Consider the 9 crystals of space group P4mm in the table below, whose volume per atom and density have been obtained from SevenNet-0 calculations run in SevenNet. Note that the column for the mean atomic mass comes from the formula alone and not from the calculations.

| crystal | volume per atom (Å³) | mean atomic mass (u) | density (g/cm³) |
|---|---|---|---|
| MnFe2Pd5Pt2 | 14.10 | 108.89 | 12.827 |
| Co2Cu4PtRu | 12.39 | 83.53 | 11.192 |
| Co3Ni3Ru2 | 11.54 | 69.38 | 9.981 |
| HfTiPb2O6 | 13.88 | 73.68 | 8.812 |
| HfTi2Pb3O9 | 13.95 | 69.32 | 8.251 |
| NaHf2BiO6 | 14.30 | 68.49 | 7.953 |
| SrZr2PbO6 | 15.05 | 57.33 | 6.326 |
| IrWMoO9 | 14.16 | 51.33 | 6.019 |
| BaZrS2F2 | 18.17 | 55.11 | 5.036 |

The volume per atom ranges from 11.54 Å³ for Co3Ni3Ru2 up to 18.17 Å³ for BaZrS2F2. If we order the crystals by density, the volume per atom mostly decreases along the list, so a higher density tends to come with a smaller volume per atom. MnFe2Pd5Pt2 and Co3Ni3Ru2 go against this tendency. MnFe2Pd5Pt2 has the higher density (12.827 g/cm³ against 9.981 g/cm³), yet its volume per atom is larger: 14.10 Å³ against 11.54 Å³. The larger volume per atom of MnFe2Pd5Pt2 would by itself lower its density, yet MnFe2Pd5Pt2 is still denser than Co3Ni3Ru2. What makes the difference is that its atoms are heavier on average, 108.89 u against 69.38 u, and since density is mean atomic mass divided by volume per atom, this is enough to reverse the order.

Calculations of this kind do not show whether all of these crystals can actually be made, and some of them exist only on paper.